Results for aluminium-doped crystals, maximum gap near the Fermi level and distance to the site's neighbours

For 14 aluminium-doped crystals, I calculated maximum gap near the Fermi level and distance to the site's neighbours with r2SCAN in VASP 6.6.1, and the table collects them.

```
crystal     crystal structure                      defect  max. gap near the Fermi level (eV)  mean distance to neighbours (Å)
HgZnTe2                P6_3mc  Al-doped, cell of 32 atoms                               0.304                           2.6918
SiGe5                    C2/m  Al-doped, cell of 24 atoms                               0.319                           2.4483
SiGe3                      Cm  Al-doped, cell of 24 atoms                               0.440                           2.4386
MgCd3Se2S2               Cmm2  Al-doped, cell of 32 atoms                               1.641                           2.3600
ZnHgSeS                  Pmm2  Al-doped, cell of 32 atoms                               0.610                           2.3597
CdS                  wurtzite  Al-doped, cell of 36 atoms                               1.631                           2.2933
Mg2ZnO3                 P-3m1  Al-doped, cell of 24 atoms                               3.787                           1.9953
Pb3O4                    Pbam  Al-doped, cell of 28 atoms                               1.027                           1.9931
MgZn2O3                P2_1/m  Al-doped, cell of 24 atoms                               2.158                           1.9651
SiGe2SnO8                C2/m  Al-doped, cell of 48 atoms                               3.011                           1.9103
GeO2                 P4_2/mnm  Al-doped, cell of 24 atoms                               2.824                           1.8918
SiO2                 P4_2/mnm  Al-doped, cell of 24 atoms                               6.486                           1.8526
SnC7                    P-43m  Al-doped, cell of 32 atoms                               1.716                           1.8210
BN                zinc blende  Al-doped, cell of 54 atoms                               4.812                           1.7467
```

By and large, the maximum gap near the Fermi level is smaller for crystals whose distance to the site's neighbours is larger. Al-doped Mg2ZnO3 goes against this: its distance to the site's neighbours is larger than that of Al-doped SnC7 (1.9953 Å against 1.8210 Å), yet its maximum gap near the Fermi level is larger, 3.787 eV against 1.716 eV. The same thing happens with Al-doped MgCd3Se2S2 and Al-doped Pb3O4. Although Al-doped MgCd3Se2S2 has a larger distance to the site's neighbours (2.3600 Å vs. 1.9931 Å), its maximum gap near the Fermi level is larger, with 1.641 eV for Al-doped MgCd3Se2S2 against 1.027 eV for Al-doped Pb3O4. Between Al-doped Mg2ZnO3 and Al-doped Pb3O4 there is little difference in distance to the site's neighbours (1.9953 Å vs. 1.9931 Å), but a clear one in maximum gap near the Fermi level (3.787 eV vs. 1.027 eV). Of all entries, Al-doped HgZnTe2 shows the largest distance to the site's neighbours, 2.6918 Å, and Al-doped BN the smallest, 1.7467 Å. For the 6 entries that contain oxygen, the mean distance to the site's neighbours comes to 1.9347 Å. The remaining crystals average 2.2699 Å.